The rows hold 10 crystals that contain hafnium. Their densities of states near the Fermi level are calculated values, obtained with BLYP in Quantum ESPRESSO 7.5. PBEsol was used for the relaxation that preceded these calculations. Unlike the other values, mean atomic mass is taken directly from the formula.

| crystal | structure | mean atomic mass (u) | DOS within 0.2 eV of the Fermi level (states/eV per atom) |
|---|---|---|---|
| HfTi2WSi4 | Pm | 71 | 0.569 |
| Cs2ZrHfBr6 | P-3m1 | 101 | 0.558 |
| HfTa2WSi4 | Pm | 105 | 0.490 |
| HfTiN2 | P4/mmm | 64 | 0.415 |
| Cs2HfVBr6 | P-3m1 | 97 | 0.359 |
| ZrHfN2 | P4/mmm | 74 | 0.305 |
| Cs2HfTiBr6 | P-3m1 | 97 | 0.300 |
| HfN | NiAs type | 96 | 0.255 |
| HfWN2 | P-3m1 | 98 | 0.217 |
| Hf4WC5 | R-3m | 96 | 0.203 |

In this table the mean atomic mass neither rises nor falls with the density of states near the Fermi level in any clear way. The highest density of states near the Fermi level belongs to HfTi2WSi4 (0.569 states/eV per atom), and the lowest density of states near the Fermi level to Hf4WC5 (0.203 states/eV per atom).